Crystals of space group P-43m: calculated density and volume per atom

Using VASP 6.6.1 with PBE, we calculated the density and volume per atom of 11 crystals of space group P-43m, and the results are collected in the table. The mean atomic mass needs no calculation beyond the formula itself.

| crystal | density (g/cm³) | volume per atom (Å³) | mean atomic mass (u) |
|---|---|---|---|
| PdTe5 | 5.05 | 40.78 | 124.07 |
| ScAl3As4 | 3.50 | 25.27 | 53.20 |
| Cd4Se3 | 5.76 | 28.25 | 98.08 |
| Si4Cl | 2.36 | 20.79 | 29.56 |
| TiB4 | 2.87 | 10.53 | 18.22 |
| MgSi4N | 2.14 | 19.47 | 25.11 |
| Be3S5 | 2.31 | 16.84 | 23.42 |
| Be4S | 1.96 | 11.56 | 13.62 |
| Mg4Cd | 2.44 | 28.55 | 41.93 |
| Mg3CdTe4 | 4.14 | 34.89 | 86.97 |
| Pd4B | 9.77 | 14.84 | 87.30 |

Among all entries, PdTe5 shows the largest volume per atom (40.78 Å³) and TiB4 the smallest (10.53 Å³). Sorting by mean atomic mass shows a tendency: the higher the mean atomic mass, the larger the volume per atom, with some departures. Pd4B and Si4Cl run against this tendency: Pd4B has the higher mean atomic mass of the two (87.30 u against 29.56 u), yet its volume per atom is smaller (14.84 Å³ against 20.79 Å³). Close in mean atomic mass, at 86.97 u and 87.30 u, the crystals Mg3CdTe4 and Pd4B still differ markedly in volume per atom, with 34.89 Å³ and 14.84 Å³. Mean volume per atom: 30.56 Å³ for the 3 crystals that contain cadmium, 20.01 Å³ for the others. With PBE, volumes tend to come out slightly too large and densities slightly too low.